In VASP 6.6.1, we ran r2SCAN+rVV10 calculations on 13 single layers. The table holds the resulting electron affinity and ionisation energy. For the structure relaxation, PBE+D3(BJ) was used, which is not the method behind the values shown here.

<table>
<tr><th>crystal</th><th>electron affinity (eV)</th><th>ionisation energy (eV)</th></tr>
<tr><td>TiSnSe4</td><td>5.397</td><td>5.8</td></tr>
<tr><td>HfSeS</td><td>5.039</td><td>6.1</td></tr>
<tr><td>HfSe2</td><td>4.983</td><td>5.8</td></tr>
<tr><td>Hf3TeS5</td><td>4.968</td><td>5.1</td></tr>
<tr><td>Sb2TeSeS</td><td>4.410</td><td>5.3</td></tr>
<tr><td>InS</td><td>4.357</td><td>6.7</td></tr>
<tr><td>CrI2</td><td>4.342</td><td>4.9</td></tr>
<tr><td>HfBrN</td><td>4.236</td><td>6.6</td></tr>
<tr><td>InSe</td><td>4.229</td><td>6.3</td></tr>
<tr><td>BiSbTe3</td><td>4.197</td><td>5.3</td></tr>
<tr><td>Sb2Te3</td><td>4.098</td><td>5.0</td></tr>
<tr><td>InTe</td><td>3.755</td><td>5.7</td></tr>
<tr><td>PbI2</td><td>3.642</td><td>6.6</td></tr>
</table>

If you sort the crystals by ionisation energy, the electron affinity column shows no clear pattern. The electron affinity ranges from 3.642 eV for PbI2 to 5.397 eV for TiSnSe4. On average, the electron affinity is 4.812 eV for the 5 crystals that contain selenium. For the remaining crystals it is 4.199 eV.